Results for crystals of two elements: minimum direct gaps

This table contains minimum direct gaps of 9 crystals of two elements, computed at the PBE+D4 level with CP2K 2026.2. The mean atomic mass was obtained from the formula, not from the calculations.

| crystal | mean atomic mass (u) | minimum direct gap (eV) |
|---|---|---|
| As2Se3 (C2/m) | 77.4 | 0.6 |
| CdS5 (Pmn2_1) | 45.5 | 0.9 |
| K2Te (antifluorite) | 68.6 | 2.2 |
| MgSe (rock salt) | 51.6 | 2.4 |
| SrH2 (fluorite) | 29.9 | 2.8 |
| MgO (P6_3/mmc) | 20.2 | 3.1 |
| Li2Se (antifluorite) | 31.0 | 3.5 |
| Al2O3 (R3m) | 20.4 | 4.2 |
| Al2O3 (R-3c) | 20.4 | 6.1 |

Of the listed crystals, Al2O3 (R-3c) has the largest minimum direct gap, at 6.1 eV, and As2Se3 the smallest, at 0.6 eV. Crystals with a higher mean atomic mass mostly have a smaller minimum direct gap.

One exception is given by Al2O3 (R3m) and MgO, with values of mean atomic mass of 20.4 u and 20.2 u and values of minimum direct gap of 4.2 eV and 3.1 eV. Here the crystal with the higher mean atomic mass, Al2O3 (R3m), has the larger minimum direct gap. The 3 crystals that contain oxygen have a mean minimum direct gap of 4.5 eV, against 2.1 eV for the remaining crystals.